I calculated the volume per atom and density for 10 crystals that contain zirconium with PET-MAD-S 1.6, using UPET, and put the results in the table below. The mean atomic mass doesn't come out of the calculations at all. It is fixed by the formula.

```
crystal              volume per atom (Å³)  density (g/cm³)  mean atomic mass (u)
ZrTiC (R3m)                        15.416            5.426                    50
Zr2AlC (P6_3/mmc)                  17.369            5.293                    55
ZrHfTa2O8 (Pm)                     11.058            9.506                    63
ZrGa3 (I4/mmm)                     17.091            7.297                    75
Zr2Ni (I4/mcm)                     18.543            7.198                    80
ZrHf3O8 (Amm2)                     11.153            9.363                    63
ZrInN2 (P4/mmm)                    12.453            7.803                    59
Zr2NiPtSi4 (Cmc2_1)                15.784            7.214                    69
ZrHfN2 (Pmmn)                      11.786           10.486                    74
ZrPN3 (Amm2)                       14.579            3.741                    33
```

The volume per atom ranges from 11.058 Å³ for ZrHfTa2O8 up to 18.543 Å³ for Zr2Ni. Crystals with a higher density mostly have a smaller volume per atom, though not in every case. ZrGa3 doesn't fit that tendency. Its density is higher than that of ZrPN3 (7.297 g/cm³ against 3.741 g/cm³), yet its volume per atom is larger (17.091 Å³ against 14.579 Å³). Why is ZrGa3 denser when its volume per atom is larger? Its atoms are heavier on average, 75 u versus 33 u for ZrPN3, and with density being mean atomic mass divided by volume per atom, that's the whole story. For the 3 crystals that contain hafnium, the mean volume per atom is 11.332 Å³. For all the others it is 15.891 Å³.